Here we have 18 point defects in crystals that contain zirconium, and for each one the distance to the site's neighbours and change in volume per atom were calculated with r2SCAN, using VASP.

```
crystal     crystal structure                      defect  mean distance to neighbours (Å)  change in volume (%)
SrZrIn6                P4/mmm                    8.33% Al                            3.226                 −2.13
ZrV2              cubic Laves  Mo-doped, cell of 24 atoms                            2.999                 −1.75
ZrAlCu                   Imma                      25% Hf                            3.046                 −0.71
ZrNb2CN2                 Immm  Sc-doped, cell of 30 atoms                            2.251                 −0.60
Zr3Ru2WSi3               Amm2                    16.7% Hf                            2.867                 −0.47
ZrTa4C5                  R-3m  Hf-doped, cell of 40 atoms                            2.298                 −0.24
Zr5Sb4               P6_3/mcm                       5% Hf                            3.002                 −0.21
ZrWN2                     P-6                    11.1% Hf                            2.105                 −0.18
Zr3Sn                   Pm-3n  Sb-doped, cell of 32 atoms                            3.131                 −0.11
Zr2Hf2CN3                 R3m                     16.7% O                            2.310                  0.00
ZrTi4N5                  Immm                       20% O                            2.208                  0.20
ZrHfCN                   P3m1  Na-doped, cell of 36 atoms                            2.427                  0.55
Zr4HfTi2N7                 Cm                     14.3% C                            2.236                  1.16
ZrZn2             cubic Laves   Y-doped, cell of 24 atoms                            3.130                  1.52
Zr3HfTiN5                 R3m                       20% C                            2.283                  1.66
Zr2SN2               P6_3/mmc                      25% As                            3.160                  1.69
ZrAl3                  I4/mmm                       25% Y                            2.955                  3.02
Mg4ZrSnO8                P2/m                      25% Bi                            2.688                 12.12
```

If you run down the column, SrZrIn6 with 8.33% Al has the largest distance to the site's neighbours at 3.226 Å, and ZrWN2 with 11.1% Hf has the smallest at 2.105 Å. As far as this table goes, the change in volume per atom and the distance to the site's neighbours have no clear connection. The change in volume per atom of Zr3HfTiN5 with 20% C is 1.66 % and that of Zr2SN2 with 25% As is 1.69 %, about the same. Their distances to the site's neighbours, though, come out quite different: 2.283 Å and 3.160 Å.